## Band gaps, calculated for crystals that contain magnesium

We calculated band gaps for 10 crystals that contain magnesium with r2SCAN+rVV10, running VASP. The values follow. Relaxation of the structures was done earlier, with PBEsol. Mean atomic mass needs no calculation and is derived from the formula.

```
crystal	structure	mean atomic mass (u)	band gap (eV)
MgSO4	Cmcm	20.06	6.32
MgTi	CsCl type	36.09	0.00
Mg2Pt	P6_222	81.23	0.00
CeMg2	cubic Laves	62.91	0.00
Mg4Te2SeS	Pmm2	57.93	2.27
Ba2Mg4PbSb3	P-4m2	94.44	0.00
Mg4CdS5	I-4m2	36.99	3.25
LaMg2Ni9	R-3m	59.65	0.00
MgS	wurtzite	28.18	4.08
Mg3Sb2	P-3m1	63.29	0.48
```

For the 4 crystals that contain sulfur, the band gap averages 3.98 eV. The remaining crystals average 0.08 eV. Broadly, mean atomic mass falls as band gap rises. The tendency fails for Mg3Sb2 and MgTi: band gap 0.48 eV against 0.00 eV, mean atomic mass 63.29 u against 36.09 u. The crystal with the larger band gap, Mg3Sb2, has the higher mean atomic mass.